The table below holds the longitudinal speed of sound, Fermi velocity and Young's modulus for 10 crystals that contain lead. All values are computed with PBEsol in VASP.

| crystal | structure | longitudinal speed of sound (km/s) | mean Fermi velocity (×10⁵ m/s) | Young's modulus (GPa) |
|---|---|---|---|---|
| Ca3Pb | Cu3Au type | 3.81 | 2.5 | 59.4 |
| Ac2ZnPb | Heusler | 2.66 | 3.6 | 42.2 |
| BaAlPb | P-6m2 | 3.26 | 5.4 | 58.9 |
| ZnPbTe2 | R-3m | 3.14 | 6.1 | 51.4 |
| HgPbSe2 | P4/mmm | 3.09 | 6.7 | 57.9 |
| YCu2Pb | Heusler | 3.61 | 8.7 | 80.2 |
| Au3Pb | Cu3Au type | 2.64 | 8.8 | 16.4 |
| In3Pb | Cmmm | 2.51 | 11.1 | 18.4 |
| Li2InPb | Heusler | 2.93 | 11.6 | 44.3 |
| LiPb | P4/mmm | 2.61 | 13.4 | 38.9 |

The longitudinal speed of sound and the Fermi velocity tend to run against each other: where the longitudinal speed of sound is higher, the Fermi velocity is mostly lower. YCu2Pb has a higher longitudinal speed of sound than Ac2ZnPb (3.61 km/s against 2.66 km/s), yet its Fermi velocity is higher (8.7 ×10⁵ m/s against 3.6 ×10⁵ m/s). Li2InPb is a further exception when compared with Au3Pb. Its longitudinal speed of sound of 2.93 km/s is higher than the 2.64 km/s of Au3Pb, and still its Fermi velocity of 11.6 ×10⁵ m/s is higher than the 8.8 ×10⁵ m/s of Au3Pb.